Calculated volumes per atom of crystals of two elements

For 10 crystals of two elements, the table gives the volumes per atom. These are calculated values, obtained with vdW-DF-cx in VASP. Note the difference in origin: the mean atomic mass follows from the formula, while the other values were calculated.

```json
[
  {"crystal": "Au2Pb (cubic Laves)", "volume per atom (Å³)": 21.13, "mean atomic mass (u)": 200},
  {"crystal": "CuPt (P4/nmm)", "volume per atom (Å³)": 13.37, "mean atomic mass (u)": 129},
  {"crystal": "TaN (NiAs type)", "volume per atom (Å³)": 10.70, "mean atomic mass (u)": 97},
  {"crystal": "Zr3Ge (Fm-3m)", "volume per atom (Å³)": 19.70, "mean atomic mass (u)": 87},
  {"crystal": "TiPd (P4/mmm)", "volume per atom (Å³)": 15.01, "mean atomic mass (u)": 77},
  {"crystal": "BaO2 (I4/mmm)", "volume per atom (Å³)": 16.59, "mean atomic mass (u)": 56},
  {"crystal": "CsMg3 (Pmm2)", "volume per atom (Å³)": 36.43, "mean atomic mass (u)": 51},
  {"crystal": "GaS (P6_3/mmc)", "volume per atom (Å³)": 21.79, "mean atomic mass (u)": 51},
  {"crystal": "ScAl (CsCl type)", "volume per atom (Å³)": 18.88, "mean atomic mass (u)": 36},
  {"crystal": "AlP (CsCl type)", "volume per atom (Å³)": 15.01, "mean atomic mass (u)": 29}
]
```

The volume per atom ranges from 10.70 Å³ for TaN up to 36.43 Å³ for CsMg3. In this table, the volume per atom and the mean atomic mass show no clear relation to each other.